### Calculated transverse speed of sound, Poisson's ratio, Young's modulus and bulk modulus for crystals of space group P-3m1

The table below lists the transverse speed of sound, Poisson's ratio, Young's modulus and bulk modulus of 11 crystals of space group P-3m1, calculated with MACE-MPA-0+D3(BJ) in MACE.

<table>
<tr><th>crystal</th><th>transverse speed of sound (km/s)</th><th>Poisson's ratio</th><th>Young's modulus (GPa)</th><th>bulk modulus (GPa)</th></tr>
<tr><td>Ba2CaTi3O9</td><td>4.5</td><td>0.256</td><td>268</td><td>183.12</td></tr>
<tr><td>AlGaIn2O6</td><td>3.6</td><td>0.305</td><td>205</td><td>175.49</td></tr>
<tr><td>Ba3HfTi2O9</td><td>3.9</td><td>0.245</td><td>262</td><td>171.02</td></tr>
<tr><td>BaSr2ZrTi2O9</td><td>4.3</td><td>0.255</td><td>249</td><td>169.46</td></tr>
<tr><td>Ba2SrZrTi2O9</td><td>4.2</td><td>0.251</td><td>250</td><td>167.47</td></tr>
<tr><td>LaScIn2O6</td><td>2.9</td><td>0.351</td><td>130</td><td>145.42</td></tr>
<tr><td>Ba3HfSn2O9</td><td>3.5</td><td>0.241</td><td>225</td><td>144.80</td></tr>
<tr><td>AlInCu2O4</td><td>2.7</td><td>0.360</td><td>115</td><td>137.36</td></tr>
<tr><td>SrCaO2</td><td>4.0</td><td>0.221</td><td>168</td><td>100.19</td></tr>
<tr><td>SrCa2Te3</td><td>2.4</td><td>0.225</td><td>63</td><td>38.46</td></tr>
<tr><td>Cs2ScCoBr6</td><td>1.3</td><td>0.278</td><td>19</td><td>13.92</td></tr>
</table>

The transverse speed of sound ranges from 1.3 km/s for Cs2ScCoBr6 to 4.5 km/s for Ba2CaTi3O9. There is a general tendency for the transverse speed of sound to rise with the Young's modulus: a higher Young's modulus mostly goes with a higher transverse speed of sound. Ba3HfTi2O9 and BaSr2ZrTi2O9 go against this tendency. The Young's modulus is higher for Ba3HfTi2O9 (262 GPa) than for BaSr2ZrTi2O9 (249 GPa), whereas the transverse speed of sound of Ba3HfTi2O9, 3.9 km/s, is lower than that of BaSr2ZrTi2O9, 4.3 km/s. The 4 crystals that contain titanium have a mean transverse speed of sound of 4.2 km/s, compared with 2.9 km/s for the others.